**Computed minimum direct gap and effective electron mass for crystals of space group Pmc2_1**

Using Quantum ESPRESSO 7.5 at the PBEsol level, we obtained the minimum direct gap and effective electron mass of 15 crystals of space group Pmc2_1, as listed below.

| crystal | minimum direct gap (eV) | electron mass (mₑ) |
|---|---|---|
| TaVO5 | 1.9 | 1.67 |
| ZrSiO4 | 3.0 | 1.47 |
| AlBN2 | 4.5 | 0.69 |
| LiHS | 3.3 | 0.47 |
| B2PN | 0.9 | 0.37 |
| ScInN2 | 2.2 | 0.35 |
| AgHS | 1.2 | 0.33 |
| SiGeSn2N4 | 1.3 | 0.29 |
| MgZnO2 | 2.1 | 0.27 |
| Al2PN | 0.6 | 0.24 |
| YGaN2 | 1.3 | 0.24 |
| GePbSeS | 0.9 | 0.22 |
| GeSnSeS | 0.8 | 0.18 |
| InAlN2 | 1.3 | 0.17 |
| Cu2BrCl | 0.5 | 0.16 |

- The minimum direct gap ranges from 0.5 eV for Cu2BrCl to 4.5 eV for AlBN2.
- With few exceptions, the minimum direct gap is larger where the effective electron mass is larger.
- One departure from this trend involves B2PN and MgZnO2: although the effective electron mass of B2PN is larger (0.37 mₑ versus 0.27 mₑ), its minimum direct gap, 0.9 eV, is smaller than that of MgZnO2, 2.1 eV.